Shear modulus, density of states near the Fermi level, c-axis product of resistivity and mean free path and Drude plasma energy across a set of crystals that contain molybdenum

Here we collect 11 crystals that contain molybdenum and list their shear modulus, density of states near the Fermi level, c-axis product of resistivity and mean free path and Drude plasma energy. All values were calculated with r2SCAN, using the unnamed plane-wave code.

<table>
<tr><th>crystal</th><th>structure</th><th>shear modulus (GPa)</th><th>DOS within 0.2 eV of the Fermi level (states/eV per atom)</th><th>c-axis product of resistivity and mean free path (×10⁻¹⁶ Ω m²)</th><th>Drude plasma energy (eV)</th></tr>
<tr><td>VMoC</td><td>P3m1</td><td>152.4</td><td>0.471</td><td>8.01</td><td>5.241</td></tr>
<tr><td>MoC</td><td>WC type</td><td>255.6</td><td>0.195</td><td>20.21</td><td>4.178</td></tr>
<tr><td>TaMoN</td><td>R3m</td><td>56.8</td><td>0.583</td><td>9.87</td><td>4.340</td></tr>
<tr><td>MoSiGe</td><td>P4/nmm</td><td>169.1</td><td>0.088</td><td>53.27</td><td>2.157</td></tr>
<tr><td>HfMoSi</td><td>P3m1</td><td>42.2</td><td>0.508</td><td>29.28</td><td>3.941</td></tr>
<tr><td>NbMo3</td><td>P4/mmm</td><td>107.8</td><td>0.487</td><td>7.99</td><td>7.642</td></tr>
<tr><td>Zr2Mo2CN</td><td>I-4m2</td><td>73.0</td><td>0.760</td><td>32.35</td><td>3.031</td></tr>
<tr><td>Mo2GeC</td><td>P-6m2</td><td>151.3</td><td>0.370</td><td>10.00</td><td>4.090</td></tr>
<tr><td>TiMo2</td><td>CdI2 type</td><td>70.2</td><td>0.994</td><td>7.33</td><td>5.969</td></tr>
<tr><td>Mo2AsP</td><td>P-6m2</td><td>130.1</td><td>0.414</td><td>9.29</td><td>5.249</td></tr>
<tr><td>TaMoC2</td><td>P-6m2</td><td>190.2</td><td>0.491</td><td>22.34</td><td>4.515</td></tr>
</table>

A higher density of states near the Fermi level usually goes with a lower shear modulus in this table. This is a tendency, and it has exceptions. TaMoC2 and Mo2GeC run against this: TaMoC2 has the higher density of states near the Fermi level (0.491 states/eV per atom against 0.370 states/eV per atom), yet its shear modulus is higher (190.2 GPa against 151.3 GPa).